Quantum ESPRESSO calculations with BLYP give the band gaps of the 9 crystals of space group I-4 listed here. Structures were relaxed beforehand with PBEsol. Mean atomic masses are taken from the formulas rather than computed.

| crystal | mean atomic mass (u) | band gap (eV) |
|---|---|---|
| BAsO4 | 25 | 4.58 |
| LiZnPS4 | 33 | 2.68 |
| MgGa2GeN4 | 37 | 2.12 |
| MgIn2GeN4 | 48 | 0.99 |
| Cu2ZnSnS4 | 55 | 0.17 |
| LiZnPSe4 | 60 | 1.65 |
| Cu2ZnSnSe4 | 78 | 0.00 |
| LiZnPTe4 | 88 | 0.43 |
| GaInCu2Te4 | 103 | 0.23 |

A larger band gap tends to go with a lower mean atomic mass. One departure: LiZnPTe4 exceeds Cu2ZnSnS4 in band gap (0.43 eV against 0.17 eV), while its mean atomic mass of 88 u is higher than the 55 u of Cu2ZnSnS4.

Such calculations do not show whether all of these crystals can be made, and some exist only on paper.